We list 14 crystals that contain sulfur in the table below. Each row shows the density, effective electron mass and mean nearest-neighbour distance of one crystal. These values were computed with r2SCAN+D3(BJ) in VASP.

\begin{tabular}{lrrr}
\hline
crystal & density (g/cm³) & electron mass (mₑ) & mean nearest-neighbour distance (Å) \\
\hline
Sn2SeS3 (P3m1) & 4.80 & 0.382 & 2.59 \\
Hg4Se3S (Cc) & 8.36 & 0.297 & 2.47 \\
H2SO3 (P1) & 2.19 & 1.453 & 1.16 \\
Si2TeS3 (Cm) & 2.80 & 0.801 & 2.20 \\
Sn3Se4S2 (P-3m1) & 5.40 & 0.370 & 2.66 \\
WMoSe2S2 (Cm) & 7.22 & 0.575 & 2.44 \\
NbS2Cl2 (C2/m) & 3.53 & 1.903 & 2.32 \\
H2SO4 (P2\_12\_12\_1) & 2.35 & 0.549 & 1.19 \\
TiS3 (P2\_1/m) & 3.25 & 0.867 & 2.24 \\
GaTlS2 (P-6m2) & 5.75 & 0.153 & 2.47 \\
Hg3SO6 (P3\_121) & 8.33 & 0.340 & 1.79 \\
HfSn2SeS5 (Cm) & 5.14 & 0.695 & 2.56 \\
Ga6Te2Se3S (Cm) & 4.95 & 0.205 & 2.45 \\
Bi2Sb2TeSe2S3 (Pm) & 6.30 & 0.176 & 2.81 \\
\hline
\end{tabular}

- The largest effective electron mass belongs to NbS2Cl2. The smallest effective electron mass belongs to GaTlS2.
- The table shows a tendency. The effective electron mass mostly falls as the density grows.
- WMoSe2S2 and Ga6Te2Se3S form an exception. WMoSe2S2 has the higher density of the two, with 7.22 g/cm³ against 4.95 g/cm³. Its effective electron mass, however, is larger, with 0.575 mₑ against 0.205 mₑ.
- Another counterexample involves Hg4Se3S and GaTlS2. Of the two, Hg4Se3S has the higher density: 8.36 g/cm³, while GaTlS2 has 5.75 g/cm³. Still, Hg4Se3S has an effective electron mass of 0.297 mₑ, which is larger than the 0.153 mₑ of GaTlS2.
- The mean effective electron mass is 0.386 mₑ for the 7 crystals that contain selenium. It is 0.867 mₑ for all other crystals.